The table lists the net spin moment per atom outside the frozen 4f shells and formation energy of 10 crystals of four elements. All values were calculated with PBE in VASP 6.6.1.

```
crystal                 net moment per atom, without frozen 4f (μB)  formation energy (eV/atom)
Dy2Cr3Fe14P3 (R-3m)                                           0.906                      −0.044
PrMn2Fe2Sn2 (Pnnm)                                            1.383                      −0.040
NdTbNi2As2 (P6_3/mmc)                                         0.000                      −1.054
HoNi3Rh3Si4 (P-6m2)                                           0.000                      −0.858
SrTb2Fe6As6 (Immm)                                            0.000                      −0.578
Na3Nd3CoP4 (P6_3mc)                                           0.090                      −0.817
Dy2Co3NiGe4 (P-4m2)                                           0.139                      −0.619
Tb3Mn6Si2Ge (P6_3/mmc)                                        1.080                      −0.288
HoCr2SiC (Cmcm)                                               0.000                      −0.407
DyCr4Ga6Fe2 (Immm)                                            0.371                      −0.130
```

When the crystals are compared, a larger net spin moment per atom outside the frozen 4f shells is usually matched by a higher formation energy. Na3Nd3CoP4 is an exception. Its net spin moment per atom outside the frozen 4f shells is larger than that of HoCr2SiC (0.090 μB against 0.000 μB). Yet its formation energy, −0.817 eV/atom, is lower than that of HoCr2SiC, −0.407 eV/atom. Of these crystals, 3 contain nickel. Their mean formation energy is −0.844 eV/atom. For the others, it is −0.329 eV/atom. At the top of the range in formation energy stands PrMn2Fe2Sn2, with −0.040 eV/atom. At the bottom stands NdTbNi2As2, with −1.054 eV/atom.